The table below lists the density and mean nearest-neighbour distance of 9 crystals that contain tantalum, as calculated with SevenNet-0 in SevenNet. Unlike the other columns, the mean atomic mass is obtained from the formula alone and was not calculated.

| crystal | mean atomic mass (u) | density (g/cm³) | mean nearest-neighbour distance (Å) |
|---|---|---|---|
| Li2TaVO6 (R3) | 34.2 | 5.5 | 1.892 |
| Ti3TaO8 (C222) | 37.7 | 5.1 | 1.971 |
| Ta2NiO6 (P4_2/mnm) | 57.4 | 8.2 | 2.004 |
| Ba3Ti2TaO9 (P4/mmm) | 55.5 | 6.8 | 2.172 |
| Ba3SrTa2O9 (P-3m1) | 67.0 | 6.9 | 2.198 |
| TaNbN2 (Pc) | 75.5 | 11.4 | 2.229 |
| TaCu3S4 (P-43m) | 62.5 | 4.9 | 2.339 |
| TaRu (R-3m) | 141.0 | 14.2 | 2.745 |
| Ta7In (Im-3m) | 172.7 | 15.5 | 2.889 |

If the crystals are compared pairwise, the one with the higher mean atomic mass mostly also has the higher density. An exception to this is found in TaCu3S4 and Li2TaVO6. The mean atomic mass of TaCu3S4 is higher (62.5 u against 34.2 u), yet its density is lower, at 4.9 g/cm³ compared with 5.5 g/cm³. Although the atoms of TaCu3S4 are heavier, TaCu3S4 is the less dense of the two. This is explained by the volume per atom: 21.20 Å³ for TaCu3S4 against 10.31 Å³ for Li2TaVO6. Since density is mean atomic mass divided by volume per atom, the larger volume more than makes up for the heavier atoms. Of the crystals listed, Ta7In has the highest density (15.5 g/cm³), while TaCu3S4 has the lowest density (4.9 g/cm³).